This table contains 17 crystals that contain carbon. Their exciton binding energies were not taken from experiment but calculated with HSE06+BSE in VASP. The geometries are those obtained from an earlier relaxation with r2SCAN. The mean atomic mass listed in the table follows from the formula of each crystal rather than from the computed results.

| crystal | structure | mean atomic mass (u) | binding energy of the lowest direct exciton (eV) |
|---|---|---|---|
| CdCN2 | R-3m | 38.1 | 0.4 |
| Y2CN2O2 | P-3m1 | 35.7 | 0.7 |
| CsAlC2O6 | R-3 | 28.0 | 3.0 |
| SrMgC4 | Cmmm | 26.7 | 0.6 |
| CuCNO | P6_3mc | 26.4 | 0.6 |
| ZnCN2 | R-3m | 26.4 | 0.4 |
| ScInC3N6 | Cm | 25.4 | 0.6 |
| RbAlC2O6 | R-3 | 23.2 | 3.1 |
| YScC3N6 | Cm | 23.1 | 0.8 |
| CaCN2 | P6_3/mmc | 20.0 | 0.6 |
| CaMgC4 | Cmmm | 18.7 | 0.6 |
| KAlC2O6 | R-3 | 18.6 | 3.2 |
| CuBC4N4 | P-43m | 17.8 | 1.6 |
| MgC2 | rutile | 16.1 | 0.5 |
| MgCN2 | P6_3/mmc | 16.1 | 1.2 |
| CO2 | P4_12_12 | 14.7 | 0.9 |
| MgBeC4 | Cmmm | 13.6 | 0.4 |

For the series KAlC2O6 3.2 eV, RbAlC2O6 3.1 eV, CsAlC2O6 3.0 eV, where only one element changes down its group, the exciton binding energy is found to decrease monotonically. Within this set of crystals, the mean atomic mass cannot be inferred from the exciton binding energy, since no clear connection between the two is present. Averaged over the 3 crystals that contain aluminium, the exciton binding energy is 3.1 eV. For the other crystals the average is 0.7 eV.